Formation energy, volume per atom and density for a set of crystals of two elements

Using CP2K with PBE+D3, the formation energy, volume per atom and density were calculated for 10 crystals of two elements, and the table below gives the values.

```
crystal    structure  formation energy (eV/atom)  volume per atom (Å³)  density (g/cm³)
RbC8          P6/mmm                     −0.1065                  13.7            2.445
CaSi6           Cmcm                     −0.0805                  18.2            2.716
BP          wurtzite                     −0.4925                  11.6            3.000
BP       zinc blende                     −0.5059                  11.5            3.018
SiGe7             Cm                      0.0120                  23.3            4.771
LiIn            R-3m                     −0.2271                  20.9            4.833
BaSe2           C2/c                     −1.4047                  33.1            4.943
GaTe        P6_3/mmc                     −0.3688                  31.2            5.250
Te3Se5         Pm-3m                      0.0872                  26.1            6.187
InAs            Cmcm                     −0.0875                  24.1            6.544
```

- On the whole, a larger volume per atom goes with a higher density in this table.
- Against this trend, BaSe2 has a larger volume per atom than InAs (33.1 Å³ and 24.1 Å³), but a density that is lower, 4.943 g/cm³ as opposed to 6.544 g/cm³.
- Likewise, RbC8 has a larger volume per atom than BP (zinc blende) (13.7 Å³ versus 11.5 Å³), while its density is lower, with 2.445 g/cm³ for RbC8 against 3.018 g/cm³ for BP (zinc blende).
- Dividing the mean atomic mass by the volume per atom gives the density. When these are expressed in u and Å³, the result times 1.6605 is the density in g/cm³.